### Results for point defects in crystals that contain phosphorus: distance to the site's neighbours and change in volume per atom

For 9 point defects in crystals that contain phosphorus, the distance to the site's neighbours and change in volume per atom were computed at the PBEsol level with Quantum ESPRESSO. The table gives the results.

| crystal | crystal structure | defect | mean distance to neighbours (Å) | change in volume (%) |
|---|---|---|---|---|
| AlInP2 | P3m1 | 16.7% Zn | 2.3869 | -0.50 |
| BaFe2AsP | I4mm | K-doped, cell of 25 atoms | 3.6030 | -0.24 |
| AlGaIn2P4 | P-4m2 | 25% Sn | 2.5513 | 0.71 |
| Ga2In2AsP3 | Pmm2 | 8.33% Ge | 2.4955 | 0.75 |
| TiCrP | P-62m | 11.1% As | 2.3531 | 1.37 |
| BaPS3 | P2_1/c | 25% Ge | 2.2487 | 1.38 |
| Al2GaP3 | P3m1 | Hg-doped, cell of 24 atoms | 2.4968 | 1.44 |
| In3SbAsP | P3m1 | Pb-doped, cell of 24 atoms | 2.8336 | 1.57 |
| GaInP2 | R3m | 25% Ge | 2.5872 | 2.27 |

GaInP2 with 25% Ge reaches the largest change in volume per atom in the table (2.27 %), while AlInP2 with 16.7% Zn has the smallest (-0.50 %). Sorting the crystals by change in volume per atom gives no recognizable pattern in the distance to the site's neighbours.